### Table of densities of states near the Fermi level for crystals that contain nickel

Calculated data: densities of states near the Fermi level of 6 crystals that contain nickel. Method: PBE. Program: GPAW 26.7.0. Before these calculations, all structures had been relaxed with PBEsol. Unlike the other columns, the mean atomic mass is derived from the formula.

| crystal | structure | mean atomic mass (u) | DOS within 0.2 eV of the Fermi level (states/eV per atom) |
|---|---|---|---|
| ZrNiPt2Ge4 | Pm | 103.8 | 0.504 |
| InNi | R-3m | 86.8 | 0.494 |
| ZrHfNi2Si4 | Pm | 62.4 | 0.279 |
| CaZrNi6B | P4mm | 54.9 | 0.409 |
| Ni3S2 | R32 | 48.0 | 0.388 |
| Fe3NiP4 | Pm | 43.8 | 0.368 |

A higher mean atomic mass mostly goes with a higher density of states near the Fermi level in this table. ZrHfNi2Si4 goes against this: its mean atomic mass is higher than that of Ni3S2 (62.4 u against 48.0 u), yet its density of states near the Fermi level is lower (0.279 states/eV per atom against 0.388 states/eV per atom). The density of states near the Fermi level of ZrNiPt2Ge4 is 0.504 states/eV per atom, the highest here. The density of states near the Fermi level of ZrHfNi2Si4 is 0.279 states/eV per atom, the lowest here.